### Longitudinal speed of sound and volume per atom of crystals that contain platinum

This table contains calculated values of longitudinal speed of sound and volume per atom for 10 crystals that contain platinum. All calculations were done in MACE using MACE-MPA-0.

| crystal | structure | longitudinal speed of sound (km/s) | volume per atom (Å³) |
|---|---|---|---|
| AuPtSn6Bi2 | C2 | 2.6 | 26.6 |
| InCuPt | half-Heusler | 3.2 | 18.2 |
| PdPt3SiGe3 | Pm | 4.2 | 16.3 |
| VNiPt | P4/mmm | 4.0 | 15.2 |
| Mn2FePd4Pt | Pmm2 | 4.7 | 14.9 |
| NiPd3Pt2SiGe2 | Pm | 4.3 | 14.7 |
| Al5CoPt | Cm | 5.2 | 14.5 |
| Fe3Pd4Pt | P4/mmm | 5.0 | 14.5 |
| Zn2NiPt3 | C2/m | 4.2 | 14.2 |
| FeNi2Pt | Pmmm | 5.0 | 12.6 |

The longitudinal speed of sound ranges from 2.6 km/s for AuPtSn6Bi2 to 5.2 km/s for Al5CoPt. For most crystals in the table, a larger volume per atom corresponds to a lower longitudinal speed of sound. Mn2FePd4Pt has a larger volume per atom than Zn2NiPt3 (14.9 Å³ against 14.2 Å³), but its longitudinal speed of sound is higher (4.7 km/s against 4.2 km/s). For the 3 crystals that contain iron, the mean longitudinal speed of sound is 4.9 km/s. The rest have a mean of 4.0 km/s.